Calculations with MACE-MPA-0+D3(BJ), carried out in MACE, provided the formation energy and maximum zone-centre phonon frequency without LO shift of the 10 crystals of space group Cm given in the table.

```
crystal     formation energy (eV/atom)  max. phonon at Γ, no LO shift (cm⁻¹)
Cd4HgTe5                       -0.3039                                148.42
Mn2CuSbSe4                     -0.2768                                239.81
Y2Al3GaN6                      -1.2951                                718.02
ZnSn5O6                        -1.4212                                528.21
Al2SiGeO7                      -2.7674                               1097.79
MgZnCd2Se4                     -0.7564                                277.38
Mg2ScGa3O8                     -2.5754                                681.05
GeSnBi4Se8                     -0.4087                                196.78
Ti2SnPb3O9                     -2.2176                                778.58
LuAl2InO6                      -3.0135                                771.84
```

The formation energy ranges from -3.0135 eV/atom for LuAl2InO6 to -0.2768 eV/atom for Mn2CuSbSe4. The formation energies and maximum zone-centre phonon frequencies without LO shift in the table are broadly anticorrelated: crystals with a higher formation energy mostly show a lower maximum zone-centre phonon frequency without LO shift. An exception to this trend is Mn2CuSbSe4: its formation energy is higher than that of Cd4HgTe5 (-0.2768 eV/atom vs -0.3039 eV/atom), yet its maximum zone-centre phonon frequency without LO shift is higher (239.81 cm⁻¹ vs 148.42 cm⁻¹). The mean formation energy amounts to -2.3990 eV/atom for the 5 crystals that contain oxygen and to -0.6082 eV/atom for all other crystals in the table.